Crystals of two elements: density of states near the Fermi level and mean nearest-neighbour distance

Listed here are 13 crystals of two elements, each with its density of states near the Fermi level and mean nearest-neighbour distance as calculated in VASP 6.6.1 at the PBEsol level.

```
crystal	DOS within 0.2 eV of the Fermi level (states/eV per atom)	mean nearest-neighbour distance (Å)
Ti2C (CdI2 type)	0.8	2.10
Co2Cu3 (Immm)	0.7	2.44
CaGe2 (rutile)	0.4	2.44
Co3Pd (P4/mmm)	1.2	2.46
V3Ni2 (I4/mmm)	0.9	2.49
Hf4Al3 (P6/mmm)	0.4	2.75
PdBi (rock salt)	0.5	2.82
Ag7Pd (Pmm2)	0.3	2.82
TiSn2 (I4/mcm)	0.8	2.84
CdAu (CsCl type)	0.2	2.88
AuPb2 (I4/mcm)	0.4	3.01
PbSb (P6/mmm)	0.6	3.17
Ba3Ca (Cu3Au type)	1.9	4.25
```

Ba3Ca shows the highest density of states near the Fermi level in this set, 1.9 states/eV per atom, and CdAu the lowest, 0.2 states/eV per atom. Knowing the mean nearest-neighbour distance of a crystal here does not tell you much about its density of states near the Fermi level, since the two are not related in any obvious way.